**Electron affinity, minimum direct gap and ionisation energy of films that contain zirconium**

Calculated values of the electron affinity, minimum direct gap and ionisation energy for 13 films that contain zirconium are collected in the table. The calculations used LDA in CP2K. Before these calculations, the structures had been relaxed with another method, PBEsol.

| crystal | crystal structure | film | electron affinity (eV) | minimum direct gap (eV) | ionisation energy (eV) |
|---|---|---|---|---|---|
| ZrSe2(100) | P2_1/c | 12.8 Å | 5.4 | 0.3 | 5.710 |
| ZrGeTe4(110) | Cmc2_1 | 11.5 Å | 4.5 | 0.5 | 4.934 |
| ZrInAgTe3(010) | P2_1/m | 8.2 Å | 4.5 | 0.8 | 5.198 |
| ZrSiC2(11-20) | R3m | 9.9 Å | 3.1 | 0.8 | 3.893 |
| Zr3Se2O4(100) | – | 8 Å, Se at the surface | 5.2 | 0.9 | 5.768 |
| Zr3S2O4(100) | – | 8 Å, S at the surface | 5.5 | 1.7 | 6.718 |
| CaZrS3(010) | Pnma | 3.7 Å | 4.4 | 2.1 | 6.389 |
| ZrSO(001) | P2_13 | 8.5 Å | 3.2 | 2.1 | 5.153 |
| Zr2Ge4SeO11(10-11) | – | 12 Å, Se at the surface | 4.0 | 2.2 | 6.147 |
| ZrTiPb2O6(010) | Amm2 | 8.0 Å | 3.2 | 2.7 | 5.734 |
| ZrTiO4(010) | Pc | 14.9 Å | 4.6 | 2.9 | 7.495 |
| ZrGe2O6(10-11) | – | 12 Å, O at the surface | 4.4 | 3.1 | 7.371 |
| ZrO2(100) | P4_2/mnm | 9.7 Å | 4.1 | 3.8 | 7.915 |

Looking at the ionisation energy column, the highest value belongs to ZrO2(100) (7.915 eV) and the lowest to ZrSiC2(11-20) (3.893 eV). A larger minimum direct gap mostly goes with a higher ionisation energy in this table. Compare ZrTiPb2O6(010) with Zr3S2O4(100). The minimum direct gap of ZrTiPb2O6(010) is larger (2.7 eV against 1.7 eV), while its ionisation energy is lower (5.734 eV against 6.718 eV). Splitting the table, the 8 crystals that contain oxygen give a mean ionisation energy of 6.538 eV and the remaining ones 5.225 eV.